**Computed values for point defects in crystals that contain germanium: maximum gap near the Fermi level, change in volume per atom and distance to the site's neighbours**

This table covers 6 point defects in crystals that contain germanium. For each, the maximum gap near the Fermi level, change in volume per atom and distance to the site's neighbours were computed with PBE+D3(BJ). GPAW 26.7.0 was used.

```
crystal	crystal structure	defect	max. gap near the Fermi level (eV)	change in volume (%)	mean distance to neighbours (Å)
GeP	C2/m	Si-doped, cell of 36 atoms	0.30	-0.37	2.337
HfTiGe2O8	Pmm2	6.25% Cl	1.35	0.39	2.496
SiGe5N8	Pm	20% Al	2.45	0.50	1.862
GeSn4Se5S5	P3m1	6.67% Cl	0.20	0.77	2.781
GeSnS4	P3m1	6.25% Cl	0.53	1.56	2.657
Ge2CO2	I-4m2	Cl-doped, −0.5% biaxial strain in the (001) plane, cell of 25 atoms	1.51	10.70	2.329
```

At the top of the range in distance to the site's neighbours stands GeSn4Se5S5 with 6.67% Cl, with 2.781 Å. At the bottom stands SiGe5N8 with 20% Al, with 1.862 Å. A tendency is seen between distance to the site's neighbours and maximum gap near the Fermi level. Where the distance to the site's neighbours is larger, the maximum gap near the Fermi level is mostly smaller. HfTiGe2O8 with 6.25% Cl is an exception. Its distance to the site's neighbours is larger than that of Si-doped GeP (2.496 Å against 2.337 Å). Yet its maximum gap near the Fermi level, 1.35 eV, is larger than that of Si-doped GeP, 0.30 eV. Si-doped GeP and Cl-doped Ge2CO2 have nearly the same distance to the site's neighbours: 2.337 Å and 2.329 Å. Their maximum gap near the Fermi level differs clearly, 0.30 eV against 1.51 eV.